## Volume per atom and formation energy for crystals that contain silicon

Here we look at 13 crystals that contain silicon. For each one, the table gives the volume per atom and formation energy, calculated with PET-OMAD-S using UPET.

| crystal | structure | volume per atom (Å³) | formation energy (eV/atom) |
|---|---|---|---|
| HfSi2Ge2SnN8 | P1 | 11.7 | -0.5615 |
| HfTi2Si3 | Cmmm | 15.3 | -0.5607 |
| HfSiGe4N8 | R3m | 10.3 | -0.4835 |
| ZrTi2Ta2Si5 | R3m | 16.7 | -0.4057 |
| W2MoSi4Ge2 | C2/m | 13.8 | -0.3510 |
| Si2Ge4Sn3C | Imm2 | 22.2 | 0.1781 |
| Si4SnC | P1 | 18.0 | 0.1909 |
| Si3Ge2SnC2 | Cm | 15.8 | 0.1941 |
| Si4GeC | Imm2 | 16.9 | 0.2162 |
| SiGe2Pb | R3m | 26.1 | 0.2332 |
| SiGe2Sb4 | P2_1/m | 31.7 | 0.3057 |
| Si5GeSb8 | Pm | 31.3 | 0.3670 |
| SiSn6C5 | Cm | 18.1 | 0.8845 |

The formation energy runs from -0.5615 eV/atom for HfSi2Ge2SnN8 up to 0.8845 eV/atom for SiSn6C5. As a general tendency, the formation energy is higher where the volume per atom is larger. Si2Ge4Sn3C and Si4GeC go against this. With 22.2 Å³, Si2Ge4Sn3C has the larger volume per atom (for Si4GeC it is 16.9 Å³), but the formation energy of Si2Ge4Sn3C, 0.1781 eV/atom, is lower than that of Si4GeC, 0.2162 eV/atom. If you take only the 3 crystals that contain hafnium, their formation energy averages -0.5352 eV/atom, compared with 0.1813 eV/atom for the rest. The volume per atom is almost equal for Si4SnC (18.0 Å³) and SiSn6C5 (18.1 Å³). Their formation energy, however, differs clearly, with 0.1909 eV/atom for Si4SnC and 0.8845 eV/atom for SiSn6C5.